The mean nearest-neighbour distance and band gap of crystals that contain yttrium

For 14 crystals that contain yttrium we have calculated the mean nearest-neighbour distance and band gap with PBE, using VASP 6.6.1, and the results are collected in the following table. One column stands apart: the mean atomic mass is fixed by the formula and is not a result of the calculations.

| crystal | mean atomic mass (u) | mean nearest-neighbour distance (Å) | band gap (eV) |
|---|---|---|---|
| YInAu (P-62m) | 133.57 | 2.944 | 0.00 |
| YMgCdAu (F-43m) | 105.65 | 3.053 | 0.00 |
| Y3SbAs2 (Immm) | 89.72 | 2.922 | 0.00 |
| YGaPbO4 (I4mm) | 61.40 | 2.075 | 1.59 |
| YZrS2 (R-3m) | 61.06 | 2.667 | 0.00 |
| YZr2Al3Ni3 (Amm2) | 58.71 | 2.582 | 0.00 |
| LaYCl6 (P-6) | 55.06 | 2.876 | 3.83 |
| KYSn2O6 (P4/mmm) | 46.14 | 2.194 | 1.19 |
| YGa3N4 (P-6m2) | 44.26 | 2.092 | 0.00 |
| YAlN2 (P-4m2) | 35.98 | 2.042 | 0.81 |
| YSc2AlN4 (C2/m) | 32.73 | 2.207 | 0.38 |
| YSc6AlN8 (C2/m) | 31.11 | 2.187 | 0.18 |
| YSc3Al2N6 (Pm) | 30.15 | 2.043 | 1.03 |
| YSc2Al3O9 (Cmmm) | 26.92 | 1.932 | 1.61 |

As a broad tendency, the crystals with the higher mean atomic mass are also those with the larger mean nearest-neighbour distance, but the tendency admits exceptions. Exceptions exist, and YGaPbO4 and YSc2AlN4 provide one. Although YGaPbO4 has the higher mean atomic mass of the two, 61.40 u against 32.73 u, its mean nearest-neighbour distance of 2.075 Å is smaller than that of YSc2AlN4, 2.207 Å.